The following table gives calculated density, Fermi velocity and mean nearest-neighbour distance for 21 crystals of space group P4/mmm. The calculations used PBE and were carried out with SIESTA 5.4.2.

| crystal | density (g/cm³) | mean Fermi velocity (×10⁵ m/s) | mean nearest-neighbour distance (Å) |
|---|---|---|---|
| InPt2Ir | 17.61 | 4.39 | 2.82 |
| NbIr | 14.71 | 6.06 | 2.81 |
| HfTa | 14.67 | 4.32 | 2.94 |
| LiFePt2 | 13.59 | 3.49 | 2.63 |
| Be2PtRu | 11.97 | 4.86 | 2.40 |
| NbCoRu2 | 10.55 | 3.65 | 2.70 |
| HfNbC2 | 10.30 | 6.94 | 2.28 |
| TaAl | 10.26 | 6.02 | 2.84 |
| TiRu2Mo | 9.70 | 4.23 | 2.65 |
| Al2CuPt | 9.16 | 10.27 | 2.65 |
| TaAl2Rh | 9.06 | 4.88 | 2.78 |
| NbMoCN | 8.33 | 5.95 | 2.19 |
| NaPbO2 | 7.48 | 6.95 | 2.32 |
| NbCrN2 | 7.11 | 5.50 | 2.14 |
| Al2CuRh | 6.75 | 7.03 | 2.60 |
| ScNbGa2 | 6.54 | 2.83 | 2.89 |
| Ti2NiCu | 6.47 | 2.27 | 2.62 |
| Al2Ru | 5.01 | 8.06 | 2.56 |
| LiNiO2 | 4.97 | 3.27 | 1.92 |
| RbVO2 | 4.60 | 1.55 | 2.46 |
| Li2MgSb | 3.33 | 8.35 | 3.03 |

Within the table, the Fermi velocity is highest for Al2CuPt, at 10.27 ×10⁵ m/s, and lowest for RbVO2, at 1.55 ×10⁵ m/s. The values of the Fermi velocity and of the mean nearest-neighbour distance appear unrelated across these crystals. Averaged over the 5 crystals that contain aluminium, the Fermi velocity is 7.25 ×10⁵ m/s, while the remaining crystals average 4.66 ×10⁵ m/s.